The table below lists the maximum gap near the Fermi level and outward shift of the neighbours of 9 point defects in crystals that contain silicon, all calculated with PBEsol in GPAW.

| crystal | crystal structure | defect | max. gap near the Fermi level (eV) | mean outward shift of neighbours (Å) |
|---|---|---|---|---|
| SiGeSn2C4 | P-4m2 | Sn-on-Si antisite, cell of 32 atoms | 1.3 | 0.19 |
| SiGe | zinc blende | Ge-on-Si antisite, cell of 32 atoms | 0.5 | 0.04 |
| Si2Ge | Cm | Ge-on-Si antisite (site 2 of 8), cell of 24 atoms | 0.4 | 0.03 |
| MgSiN2 | I-42d | N vacancy, cell of 31 atoms | 1.9 | 0.03 |
| Si11Ge | P3m1 | Si-on-Ge antisite, cell of 48 atoms | 0.3 | -0.03 |
| SiGe4 | C2/m | Si-on-Ge antisite (site 3 of 4), cell of 30 atoms | 0.3 | -0.04 |
| Si5GeN8 | Pm | N vacancy (site 5 of 8), cell of 27 atoms | 1.3 | -0.09 |
| Si5Ge7Sn2 | Imm2 | Si-on-Sn antisite, cell of 28 atoms | 0.3 | -0.17 |
| SiC | wurtzite | C-on-Si antisite, −0.75% biaxial strain in the (0001) plane, cell of 36 atoms | 2.0 | -0.22 |

For these crystals, the outward shift of the neighbours and the maximum gap near the Fermi level do not appear to be related in any clear way.